Below are 10 films with (100) faces with their band gap, electron affinity and ionisation energy, each calculated with HSE06@PBE using GPAW. The structures used here come from an earlier relaxation with PBE.

| crystal | crystal structure | film | band gap (eV) | electron affinity (eV) | ionisation energy (eV) |
|---|---|---|---|---|---|
| Si2Ge3Sn(100) | I-4m2 | 8.2 Å, H-capped | 1.487 | 3.24 | 4.729 |
| Sr2MgB2O6(100) | C2/m | 4.0 Å | 4.099 | 1.29 | 5.390 |
| Al2Ga3As5(100) | Imm2 | 8.1 Å | 1.753 | 3.76 | 5.514 |
| Al4N3F3(100) | C2 | 12.3 Å | 2.829 | 2.86 | 5.693 |
| Al4GaP5(100) | I-4 | 4.4 Å | 1.316 | 4.87 | 6.182 |
| Ta2O5(100) | Cmmm | 5.8 Å | 4.138 | 3.18 | 7.316 |
| ZrGeO4(100) | I-4m2 | 5.8 Å | 4.137 | 3.54 | 7.675 |
| HfGeO4(100) | Cmmm | 13.2 Å | 2.703 | 6.45 | 9.151 |
| ZnSO4(100) | I-4 | 10.0 Å | 6.160 | 3.56 | 9.723 |
| SiO2(100) | rutile | 14.8 Å | 6.519 | 3.41 | 9.926 |

The band gap and the ionisation energy tend to move in the same direction here, so crystals with a larger band gap generally have a higher ionisation energy. One exception is Sr2MgB2O6(100), with a band gap of 4.099 eV and an ionisation energy of 5.390 eV, compared with Al4GaP5(100), with a band gap of 1.316 eV and an ionisation energy of 6.182 eV. Its band gap is larger, but its ionisation energy is lower. Ta2O5(100) and HfGeO4(100) also go against the tendency. The band gap of Ta2O5(100) is larger (4.138 eV against 2.703 eV), but its ionisation energy (7.316 eV) is lower than that of HfGeO4(100) (9.151 eV). The band gap spans from 1.316 eV for Al4GaP5(100) to 6.519 eV for SiO2(100). The crystals Sr2MgB2O6(100) and ZrGeO4(100) have nearly the same band gap, 4.099 eV and 4.137 eV, but clearly different values of ionisation energy, 5.390 eV and 7.675 eV.